# A table of net spin moments per atom for crystals of four elements

This table gives calculated values of net spin moments per atom for 14 crystals of four elements. The calculations were done with LDA in SIESTA 5.4.2. Note for beginners: the structures were not relaxed with the same method. That step was done beforehand with PBE. The mean atomic mass is fixed by the formula alone, so it does not depend on the calculations.

| crystal | structure | mean atomic mass (u) | net moment per atom (μB) |
|---|---|---|---|
| MnFeNiPt | Pmm2 | 91.14 | 0.000 |
| BaMnBiAs | I4/mmm | 119.04 | 0.000 |
| Al3In2CuO8 | Cm | 35.87 | 0.000 |
| Zr2TiVN4 | P4mm | 42.16 | 0.082 |
| ZrRuPb2O6 | R3m | 70.27 | 0.199 |
| SrCaRu2O6 | I-42m | 42.58 | 0.290 |
| GaInCo2Cu2 | P-6m2 | 71.58 | 0.298 |
| HfTiCrN3 | P3m1 | 53.40 | 0.326 |
| LiCoPO4 | Pnma | 22.98 | 0.429 |
| Ba2MnMoO6 | I4/mmm | 52.15 | 0.443 |
| BaMn2CdO6 | P-6m2 | 45.56 | 0.580 |
| NaCrSeS | R3m | 46.50 | 0.750 |
| Fe3CoNi5Pd3 | Pmm2 | 69.93 | 1.214 |
| Mn2Fe3Ni4Pd | P4mm | 61.86 | 1.805 |

Compare ZrRuPb2O6 with Fe3CoNi5Pd3. Their mean atomic mass is almost identical, at 70.27 u and 69.93 u, yet the net spin moment per atom is 0.199 μB for ZrRuPb2O6 and 1.214 μB for Fe3CoNi5Pd3. Sorting the table by mean atomic mass does not put the net spin moment per atom into any recognisable order. Among the crystals in the table, 3 contain iron. Their mean net spin moment per atom is 1.006 μB, whereas the mean for the others is 0.309 μB.